The band gap and net spin moment per atom shown here for 7 sheets that contain tellurium come from MS2 calculations run in GPAW. All geometries were relaxed with PBE first, and the values here were calculated on those.

| crystal | band gap (eV) | net moment per atom (μB) |
|---|---|---|
| CoBiSbTe4 | 0.0 | 0.1 |
| ZrMoTe2Se2 | 0.0 | 0.2 |
| NiBiSbTe4 | 0.4 | 0.3 |
| FeBiSbTe4 | 0.0 | 0.5 |
| CrMoGe2Te6 | 0.4 | 0.6 |
| CrGeTe3 | 0.5 | 0.6 |
| MnBiSbTe4 | 0.6 | 0.7 |

At 0.7 μB, the net spin moment per atom of MnBiSbTe4 is the largest net spin moment per atom here. The smallest net spin moment per atom is that of CoBiSbTe4, at 0.1 μB. Crystals with a larger net spin moment per atom tend to have a larger band gap as well. FeBiSbTe4 doesn't follow this tendency: its net spin moment per atom is larger than that of NiBiSbTe4 (0.5 μB against 0.3 μB), yet its band gap is smaller (0.0 eV against 0.4 eV).